### Minimum optical phonon frequency and minimum direct gap of selected crystals that contain oxygen

We report the minimum optical phonon frequency and minimum direct gap of 14 crystals that contain oxygen. All values were obtained from vdW-DF-cx calculations performed with SIESTA.

```
crystal    structure  min. optical phonon at Γ (cm⁻¹)  minimum direct gap (eV)
LiTaO3           R-3                           120.76                      4.4
LaBiS2O       P4/nmm                            28.83                      0.9
SrBi2O6        P-31m                            69.31                      1.0
LiBiSO        P4/nmm                            70.90                      1.5
SiSn3O8          R-3                            76.11                      0.8
Ba2CuO2F        R-3m                            45.67                      2.4
Ca4Bi2O       I4/mmm                            60.64                      1.2
InAgO2          R-3m                            77.01                      0.9
AgBiO2          R-3m                            55.98                      2.0
ZnCdSnO4        Pmma                           -28.15                      0.4
InCuO2      P6_3/mmc                            35.65                      0.6
BaHf2PbO6       Amm2                           -27.07                      3.7
TaBiO4          Cmmm                          -103.26                      1.9
Cu3AgO2         R-3m                            60.72                      0.7
```

The present results reveal no clear association between minimum direct gap and minimum optical phonon frequency. The minimum optical phonon frequency ranges from -103.26 cm⁻¹ for TaBiO4 to 120.76 cm⁻¹ for LiTaO3. Imaginary phonon frequencies are listed in the table as negative values. A structure that exhibits them cannot be regarded as stable in its present form. Calculations of this kind do not establish whether all of these crystals can be synthesised, and some of them exist only as hypothetical structures.